For 13 crystals of space group R-3m, we calculated the Fermi velocity, transverse speed of sound and bulk modulus with r2SCAN, using the unnamed plane-wave code. The results are collected in the table below. The mean atomic mass listed alongside is simply derived from each formula.

| crystal | mean Fermi velocity (×10⁵ m/s) | mean atomic mass (u) | transverse speed of sound (km/s) | bulk modulus (GPa) |
|---|---|---|---|---|
| AlPd | 10.1 | 67 | 2.768 | 157 |
| ZrTaC2 | 7.7 | 74 | 4.508 | 283 |
| HfNbB2 | 6.9 | 73 | 3.651 | 206 |
| AlRh | 5.7 | 65 | 3.119 | 189 |
| TaPd | 4.9 | 144 | 2.100 | 206 |
| ZrTaGe2 | 4.7 | 104 | 2.714 | 138 |
| Ti2CO | 4.7 | 31 | 5.324 | 238 |
| ZrAlC2 | 4.5 | 36 | 3.977 | 204 |
| TiTaSi2 | 4.4 | 71 | 2.740 | 139 |
| Ti2AsC | 3.6 | 46 | 3.923 | 177 |
| Gd2C | 3.4 | 109 | 1.878 | 50 |
| ScInTe2 | 2.4 | 104 | 2.023 | 34 |
| Lu2C | 2.3 | 121 | 2.135 | 78 |

Crystals with a higher transverse speed of sound mostly show a higher bulk modulus too, although not every pair need follow this. Compare AlPd and TaPd. AlPd has the higher transverse speed of sound, 2.768 km/s against 2.100 km/s, yet the bulk modulus of AlPd, at 157 GPa, is lower than the 206 GPa of TaPd.